**Results for films with (010) faces: mean nearest-neighbour distance and surface energy**

Below are 8 films with (010) faces with their mean nearest-neighbour distance and surface energy. The values come from calculations with SevenNet-0, run in SevenNet 0.13.0.

| crystal | crystal structure | film | mean nearest-neighbour distance (Å) | surface energy (J/m²) |
|---|---|---|---|---|
| ZrHfSi2(010) | Pmc2_1 | 10.6 Å | 2.5771 | 2.1 |
| Li2AlGaO4(010) | C2/m | 4.3 Å | 1.8852 | 1.7 |
| Hf3C2N(010) | Immm | 4.6 Å | 2.1826 | 1.5 |
| Sc2Pt3Si2(010) | Pbam | 8.7 Å | 2.5337 | 1.3 |
| Na2ZnGeO4(010) | C222_1 | 7.7 Å | 1.9033 | 1.0 |
| MgZn3O4(010) | Cm | 8.2 Å | 1.9443 | 1.0 |
| TiNbO4(010) | Cmmm | 3.4 Å | 1.9548 | 0.9 |
| ZnSb(010) | Pbca | 11.7 Å | 2.6134 | 0.3 |

The mean nearest-neighbour distance and the surface energy show no clear relation here. Of these crystals, ZnSb(010) has the largest mean nearest-neighbour distance, at 2.6134 Å. Li2AlGaO4(010) has the smallest mean nearest-neighbour distance, at 1.8852 Å.